The table lists the volume per atom and band gap of 18 crystals that contain sodium. The values were calculated with PBEsol in Quantum ESPRESSO 7.5. The column for mean atomic mass is taken from the formula of each crystal. It is not a calculated result.

```json
[
  {"crystal": "NaO3F", "structure": "P2_13", "mean atomic mass (u)": 18.0, "volume per atom (Å³)": 12.148, "band gap (eV)": 2.75},
  {"crystal": "NaScSi2O6", "structure": "C2/c", "mean atomic mass (u)": 22.0, "volume per atom (Å³)": 11.372, "band gap (eV)": 5.12},
  {"crystal": "Na6CS", "structure": "P-6m2", "mean atomic mass (u)": 22.8, "volume per atom (Å³)": 21.169, "band gap (eV)": 0.00},
  {"crystal": "Na2CuO2", "structure": "I4/mmm", "mean atomic mass (u)": 28.3, "volume per atom (Å³)": 13.881, "band gap (eV)": 0.00},
  {"crystal": "K2Na2Cl2O", "structure": "I4/mmm", "mean atomic mass (u)": 30.2, "volume per atom (Å³)": 25.846, "band gap (eV)": 1.17},
  {"crystal": "NaAsCO", "structure": "R3m", "mean atomic mass (u)": 31.5, "volume per atom (Å³)": 30.074, "band gap (eV)": 2.80},
  {"crystal": "Na2Sb4O11", "structure": "R-3c", "mean atomic mass (u)": 41.7, "volume per atom (Å³)": 12.005, "band gap (eV)": 0.91},
  {"crystal": "NaTi2BiO6", "structure": "R3", "mean atomic mass (u)": 42.4, "volume per atom (Å³)": 11.576, "band gap (eV)": 2.74},
  {"crystal": "NaAgBrF", "structure": "R3m", "mean atomic mass (u)": 57.4, "volume per atom (Å³)": 18.849, "band gap (eV)": 1.14},
  {"crystal": "K3NaBr4", "structure": "Pm-3m", "mean atomic mass (u)": 57.5, "volume per atom (Å³)": 32.939, "band gap (eV)": 4.04},
  {"crystal": "NaLiTa2S6", "structure": "R32", "mean atomic mass (u)": 58.4, "volume per atom (Å³)": 19.781, "band gap (eV)": 0.00},
  {"crystal": "NaAg3Cl4", "structure": "Pm-3m", "mean atomic mass (u)": 61.1, "volume per atom (Å³)": 20.486, "band gap (eV)": 0.90},
  {"crystal": "NaIn3Ag2S6", "structure": "C2/m", "mean atomic mass (u)": 64.6, "volume per atom (Å³)": 19.593, "band gap (eV)": 0.30},
  {"crystal": "CsNaYTlCl6", "structure": "F-43m", "mean atomic mass (u)": 66.2, "volume per atom (Å³)": 29.397, "band gap (eV)": 4.21},
  {"crystal": "NaLiPd6", "structure": "C2/m", "mean atomic mass (u)": 83.6, "volume per atom (Å³)": 14.712, "band gap (eV)": 0.00},
  {"crystal": "Cs2NaYBr6", "structure": "Fm-3m", "mean atomic mass (u)": 85.7, "volume per atom (Å³)": 35.328, "band gap (eV)": 4.18},
  {"crystal": "NaAuTe", "structure": "P6_3/mmc", "mean atomic mass (u)": 115.9, "volume per atom (Å³)": 26.136, "band gap (eV)": 0.00},
  {"crystal": "NaPt2", "structure": "cubic Laves", "mean atomic mass (u)": 137.7, "volume per atom (Å³)": 17.378, "band gap (eV)": 0.00}
]
```

No clear link between the band gap and the mean atomic mass appears in these data.